### Selected films with (11-20) faces that contain chlorine and their calculated ionisation energy and band gap

Listed below are 8 films with (11-20) faces that contain chlorine together with their ionisation energy and band gap. These quantities were computed with PBEsol, and the calculations were run in VASP.

| crystal | crystal structure | film | ionisation energy (eV) | band gap (eV) |
|---|---|---|---|---|
| Ba2TlPCl2(11-20) | P-6m2 | 4.4 Å | 2.885 | 0.4 |
| Ca2SbCl(11-20) | P3m1 | 6.9 Å | 3.888 | 1.0 |
| Ca2NCl(11-20) | R-3m | 7.2 Å | 2.913 | 1.3 |
| Li3AgPCl(11-20) | R3m | 14.2 Å | 4.355 | 1.5 |
| LiInAsCl(11-20) | R3m | 8.4 Å | 5.205 | 1.6 |
| Ag2BrCl(11-20) | R-3m | 3.9 Å | 6.014 | 1.7 |
| K2BrCl(11-20) | R-3m | 9.0 Å | 5.689 | 4.1 |
| CsClO3(11-20) | R3m | 9.5 Å | 6.411 | 5.3 |

Among the crystals in the table, CsClO3(11-20) has the highest ionisation energy, at 6.411 eV, and Ba2TlPCl2(11-20) has the lowest ionisation energy, at 2.885 eV. As a rule, though with some deviations, the crystals whose band gap is larger are also those whose ionisation energy is higher. One deviation concerns Ca2NCl(11-20) and Ca2SbCl(11-20). The band gap is larger for Ca2NCl(11-20), at 1.3 eV against 1.0 eV, but the ionisation energy of Ca2NCl(11-20), 2.913 eV, is lower than that of Ca2SbCl(11-20), 3.888 eV.